### Calculated mean nearest-neighbour distance, density and band gap of crystals of space group R-3m

The table lists the mean nearest-neighbour distance, density and band gap of 12 crystals of space group R-3m. All values were calculated with TPSS in VASP.

```
crystal,mean nearest-neighbour distance (Å),density (g/cm³),band gap (eV)
CuPF4,1.8886,3.87,0.69
BaGeF6,1.9464,4.74,6.15
CuAsF4,2.1113,4.87,0.68
Sc3GaN4,2.2163,4.91,0.55
CuSbF4,2.2451,5.30,0.95
HfTaC2,2.2662,13.50,0.00
CuBiF4,2.3317,6.75,0.80
Ni2SeS,2.3756,6.71,0.00
Ge5Te3Se2,2.9158,5.97,0.33
LiBi,3.0423,7.57,0.00
CeTi,3.0791,7.28,0.00
CeZr,3.2444,7.75,0.00
```

- Swapping one element for the next one down its group does not move the band gap the same way each time: CuPF4 0.69 eV, CuAsF4 0.68 eV, CuSbF4 0.95 eV, CuBiF4 0.80 eV.
- Crystals with a higher density tend to have a smaller band gap.
- The tendency does not hold for CuBiF4 and Sc3GaN4. With 6.75 g/cm³, CuBiF4 has a higher density than Sc3GaN4 (4.91 g/cm³), while its band gap, 0.80 eV, is larger than that of Sc3GaN4 (0.55 eV).
- Averaged over the 5 crystals that contain fluorine, the band gap is 1.85 eV. For the others it is 0.13 eV.